### Computed effective hole mass, mean nearest-neighbour distance and density for a set of crystals of four elements

The table below lists the effective hole mass, mean nearest-neighbour distance and density of 8 crystals of four elements, all calculated with PBE in the unnamed code.

| crystal | hole mass (mₑ) | mean nearest-neighbour distance (Å) | density (g/cm³) |
|---|---|---|---|
| Ca2Zn3Te3Se2 (R3m) | 0.4 | 2.707 | 4.258 |
| LiYZr2O6 (Amm2) | 1.8 | 2.014 | 4.375 |
| LaScAl2O6 (P-3m1) | 1.7 | 1.947 | 4.577 |
| GaCuSeS (I2_12_12_1) | 0.2 | 2.350 | 4.868 |
| Cd8TeSe4S3 (R3m) | 0.2 | 2.627 | 5.140 |
| Zn4CdGeO6 (Cm) | 2.4 | 1.985 | 5.516 |
| Sr3HfTi2O9 (P4/mmm) | 1.5 | 2.141 | 5.822 |
| BaTi3Pb2O9 (P3m1) | 1.7 | 2.015 | 7.113 |

A mean effective hole mass of 0.3 mₑ for the 3 crystals that contain selenium stands against 1.8 mₑ for all the others. In most rows, mean nearest-neighbour distance and effective hole mass pull in opposite directions: a larger mean nearest-neighbour distance usually comes with a smaller effective hole mass. Ca2Zn3Te3Se2 and GaCuSeS do not fit the pattern. The mean nearest-neighbour distance of Ca2Zn3Te3Se2, 2.707 Å, is larger than that of GaCuSeS, 2.350 Å, but its effective hole mass is larger: 0.4 mₑ versus 0.2 mₑ.